Below are calculated values of density of states near the Fermi level and maximum atomic spin moment for 10 point defects in crystals that contain platinum. All calculations used PBEsol in the unnamed code.

```
crystal,crystal structure,defect,DOS within 0.4 eV of the Fermi level (states/eV per atom),max. spin moment of an atom (μB)
Ni6Pt,R-3m,16.7% Pd,1.5,0.76
Ni3Pt2Ru,C2/m,16.7% Cu,1.5,0.32
Ni3Pt,Cmmm,8.33% Cu,1.4,0.76
Fe6PdPt,P4/mmm,"Fe vacancy (next to 8 Fe and 4 Pd), cell of 31 atoms",1.2,2.77
Co2NiPt,Pmmm,12.5% Zn,1.2,1.76
MnFeNi5Pt,Immm,"Co-doped, cell of 32 atoms",0.9,3.12
Fe7Pt,Im-3m,"Fe vacancy (next to 6 Fe and 2 Pt), cell of 31 atoms",0.9,2.67
MnPt5P,P4/mmm,"Ag-doped, cell of 28 atoms",0.4,3.97
AlPt,P2_13,12.5% Mn,0.3,3.16
CoPtO2,R-3m,14.3% Ni,0.3,0.86
```

Of all entries, Ag-doped MnPt5P has the largest maximum atomic spin moment (3.97 μB). The smallest belongs to Ni3Pt2Ru with 16.7% Cu (0.32 μB). Sorting by density of states near the Fermi level shows a tendency: a higher density of states near the Fermi level is usually paired with a smaller maximum atomic spin moment. The Fe vacancy in Fe6PdPt departs from the tendency relative to CoPtO2 with 14.3% Ni: a higher density of states near the Fermi level (1.2 states/eV per atom against 0.3 states/eV per atom) with a larger maximum atomic spin moment (2.77 μB against 0.86 μB). Averaged over the 5 crystals that contain nickel, the maximum atomic spin moment is 1.34 μB. Over the remaining crystals it is 2.69 μB.